Each of the 11 silicon-doped crystals in the table was calculated with MACE-MPA-0+D3(BJ) in MACE, and the rows give the resulting distance to the site's neighbours and change in volume per atom.

```
crystal     crystal structure                      defect  mean distance to neighbours (Å)  change in volume (%)
KBiF6                P4_2/mcm  Si-doped, cell of 32 atoms                           1.7116                  -3.7
GaInAsP                  P3m1  Si-doped, cell of 32 atoms                           2.4651                  -0.4
CdSe                 wurtzite  Si-doped, cell of 36 atoms                           2.5344                  -0.5
CuSbS2                   Pnma  Si-doped, cell of 32 atoms                           2.3972                   0.2
AlGaIn2Te4               P3m1  Si-doped, cell of 32 atoms                           2.6194                  -0.9
GaN               zinc blende  Si-doped, cell of 32 atoms                           2.2231                   4.0
AlAs              zinc blende  Si-doped, cell of 54 atoms                           2.4290                   0.3
Ga3InTeSe3                 P1  Si-doped, cell of 32 atoms                           2.4063                  -0.4
Al2GaN3                    Cm  Si-doped, cell of 36 atoms                           1.7799                  -1.0
AlGaBAs3               C222_1  Si-doped, cell of 24 atoms                           2.3565                   3.1
Y2ScInN4                I-4m2  Si-doped, cell of 32 atoms                           2.5551                   4.0
```

The distance to the site's neighbours spans from 1.7116 Å for Si-doped KBiF6 to 2.6194 Å for Si-doped AlGaIn2Te4. Between the change in volume per atom and the distance to the site's neighbours, no consistent trend can be seen here. The 4 crystals that contain indium have a mean distance to the site's neighbours of 2.5115 Å, the others one of 2.2045 Å.